**Computed density of states near the Fermi level, mean nearest-neighbour distance and surface energy in films with (10-10) faces**

This table gives calculated values of the density of states near the Fermi level, mean nearest-neighbour distance and surface energy for 12 films with (10-10) faces. The calculations used PBEsol as implemented in VASP 6.6.1.

| crystal | crystal structure | film | DOS within 0.2 eV of the Fermi level (states/eV per atom) | mean nearest-neighbour distance (Å) | surface energy (J/m²) |
|---|---|---|---|---|---|
| PdIr5(10-10) | P-3m1 | 4.7 Å | 1.6 | 2.5744 | 3.0 |
| CuO(10-10) | wurtzite | 8.0 Å | 1.1 | 1.8698 | 0.6 |
| HfAl2(10-10) | P6_3/mmc | 4.5 Å | 0.8 | 2.6875 | 1.8 |
| TaW6(10-10) | R-3 | 10.3 Å | 0.7 | 2.6541 | 3.7 |
| MgPdO2(10-10) | R-3m | 4.4 Å | 0.7 | 1.9967 | 0.9 |
| NiTe(10-10) | NiAs type | 3.4 Å | 0.7 | 2.5601 | 0.6 |
| Ti2NCl(10-10) | P-3m1 | 7.9 Å | 0.6 | 2.1357 | 0.9 |
| MnCrTe2(10-10) | P-3m1 | 10.6 Å | 0.6 | 2.7468 | 0.6 |
| In(10-10) | hcp | 8.7 Å | 0.5 | 3.2444 | 0.4 |
| AuSn(10-10) | NiAs type | 11.3 Å | 0.5 | 2.7870 | 0.7 |
| PdTe2(10-10) | CdI2 type | 17.5 Å | 0.4 | 2.6566 | 0.6 |
| Ag(10-10) | P6_3/mmc | 9.9 Å | 0.3 | 2.8320 | 1.0 |

There is a tendency for the mean nearest-neighbour distance to be smaller where the density of states near the Fermi level is higher. The trend does not hold everywhere. Compared with Ti2NCl(10-10), HfAl2(10-10) has a higher density of states near the Fermi level (0.8 states/eV per atom against 0.6 states/eV per atom), but its mean nearest-neighbour distance is larger (2.6875 Å against 2.1357 Å). PdIr5(10-10) and MgPdO2(10-10) also go against the trend. PdIr5(10-10) has the higher density of states near the Fermi level of the two, 1.6 states/eV per atom against 0.7 states/eV per atom, and still its mean nearest-neighbour distance is larger, with 2.5744 Å for PdIr5(10-10) and 1.9967 Å for MgPdO2(10-10). The highest density of states near the Fermi level in the table belongs to PdIr5(10-10) (1.6 states/eV per atom), the lowest to Ag(10-10) (0.3 states/eV per atom).